Unnamed-code calculations at the PBE level provide the surface energy and band gap listed here for 13 films that contain tellurium.

| crystal | crystal structure | film | surface energy (J/m²) | band gap (eV) |
|---|---|---|---|---|
| Ni3Te2(010) | P2_1/m | 7.6 Å | 0.76 | 0.000 |
| Pt3Te4Se2(010) | Cm | 6.0 Å | 0.65 | 0.000 |
| TlBiTe2(10-10) | R-3m | 4.0 Å | 0.32 | 0.000 |
| Mg2Cd2TeSe3(11-20) | P3m1 | 11.0 Å | 0.26 | 1.716 |
| In2Te2S(010) | Cm | 4.3 Å | 0.20 | 1.613 |
| Ge2Sb2Te5(010) | Cm | 9.2 Å | 0.17 | 0.000 |
| MgCd3HgTe5(100) | Imm2 | 4.7 Å | 0.17 | 1.606 |
| Cd2HgTe2Se(010) | Imm2 | 9.2 Å | 0.16 | 0.954 |
| SnPb4Te2Se3(11-20) | R3m | 4.5 Å | 0.16 | 1.311 |
| SnPb3Te3Se(110) | P4/mmm | 9.7 Å | 0.15 | 0.266 |
| In2TeSe(110) | P4/mmm | 9.2 Å | 0.15 | 0.000 |
| Zn2Hg3Te3Se2(11-20) | R3m | 6.7 Å | 0.13 | 0.982 |
| Hg5Te3Se2(11-20) | R3m | 4.6 Å | 0.06 | 1.191 |

- The highest surface energy in the table belongs to Ni3Te2(010) (0.76 J/m²), the lowest to Hg5Te3Se2(11-20) (0.06 J/m²).
- There is no clear link between surface energy and band gap among these crystals.
- Surface energy averages 0.13 J/m² among the 4 crystals that contain mercury and 0.31 J/m² among the others.